## Crystals that contain germanium: calculated minimum direct gap and effective electron mass

The following table summarizes calculated minimum direct gap and effective electron mass for 8 crystals that contain germanium. The calculations employed LDA as implemented in FLEUR MaX-R8.1. The crystal structures were relaxed beforehand with rVV10. The mean atomic mass is fixed by the chemical formula and therefore does not depend on the calculations.

```
crystal            minimum direct gap (eV)  electron mass (mₑ)  mean atomic mass (u)
GeBi2Te4 (R-3m)                        0.5                0.12                 143.0
GeSnBi4S8 (C2/m)                       0.5                0.21                  91.7
Sc2Ge2Se5 (P-3m1)                      0.8                0.22                  70.0
GeSnTeSe (R3m)                         0.5                0.27                  99.5
GePbO2 (P4/nmm)                        1.6                0.34                  78.0
HgGe2Br6 (P-3m1)                       1.7                0.49                  91.7
Sc2Ge2Te5 (P-3m1)                      0.9                0.51                  97.0
Sc4GeTe7 (P-3m1)                       1.0                0.67                  95.5
```

The effective electron mass ranges from 0.12 mₑ for GeBi2Te4 to 0.67 mₑ for Sc4GeTe7. A larger minimum direct gap is, for the most part, accompanied by a larger effective electron mass.

This tendency is not without exceptions. Although GePbO2 has the larger minimum direct gap (1.6 eV against 0.9 eV for Sc2Ge2Te5), its effective electron mass of 0.34 mₑ is smaller than that of Sc2Ge2Te5, 0.51 mₑ. Averaged over the 3 crystals that contain scandium, the effective electron mass is 0.47 mₑ. The other crystals average 0.29 mₑ.